## Computed densities of states near the Fermi level for crystals of space group P-3m1

For 14 crystals of space group P-3m1 I ran LDA (VWN) calculations in FLEUR to get the densities of states near the Fermi level. The values are in the table. All geometries come from an earlier relaxation with PBEsol. Unlike the other columns, the mean atomic mass is not computed but read off the formula.

| crystal | mean atomic mass (u) | DOS within 0.2 eV of the Fermi level (states/eV per atom) |
|---|---|---|
| Al3Pd2 | 59 | 0.23 |
| CdCu2SnO4 | 53 | 0.55 |
| LiTiS2 | 30 | 0.49 |
| SrAl2Si2 | 40 | 0.15 |
| YSc2N3 | 37 | 0.03 |
| ZrWN2 | 76 | 0.28 |
| ZrCrN2 | 43 | 0.45 |
| Zr2TaC3 | 67 | 0.26 |
| NiAu2PdSn4 | 129 | 0.42 |
| Sn3Se2S | 91 | 0.43 |
| Mg3Pd2 | 57 | 0.38 |
| Sc2BN3 | 24 | 0.02 |
| Mg2Au3 | 128 | 0.34 |
| ZrMoN2 | 54 | 0.31 |

There is no clear trend linking the mean atomic mass to the density of states near the Fermi level across these rows.